Each of the 12 point defects in crystals that contain selenium in the table has its distance to the site's neighbours and substitution energy listed, as calculated with PET-OMat-S+D3(BJ) in UPET.

```
crystal      crystal structure                      defect  mean distance to neighbours (Å)  substitution energy (eV)
Mg3Zn3SeS5                P3m1  Ga-doped, cell of 48 atoms                             2.35                       0.9
Cd2HgSeS2                 P3m1  Al-doped, cell of 24 atoms                             2.38                      −1.5
W4SeS7                      Cm   P-doped, cell of 24 atoms                             2.45                       1.5
Mo2SeS3                   P3m1  Cl-doped, cell of 24 atoms                             2.48                       0.5
InSe                     P-6m2   P-doped, cell of 32 atoms                             2.53                       1.5
ZrHfSe4                  P-3m1  Nb-doped, cell of 24 atoms                             2.63                       2.0
W4TeSe7                   P3m1   I-doped, cell of 48 atoms                             2.74                       1.3
Sn2SeS3                   P3m1  Cl-doped, cell of 24 atoms                             2.78                      −0.7
HfSnSeS3                  P3m1  Br-doped, cell of 24 atoms                             2.78                       0.2
Hf2Se3S                     Pm  Te-doped, cell of 24 atoms                             2.87                       0.9
GaIn3Te2Se2               P3m1  Bi-doped, cell of 32 atoms                             2.91                       1.4
Mg4Te2SeS                 Amm2   I-doped, cell of 32 atoms                             2.99                       1.4
```

In this table, the distance to the site's neighbours and the substitution energy are not related in any clear way. Of all entries, Nb-doped ZrHfSe4 has the highest substitution energy (2.0 eV) and Al-doped Cd2HgSeS2 the lowest substitution energy (−1.5 eV).

The defects are neutral, and their energies refer to atoms exchanged with the pure elements.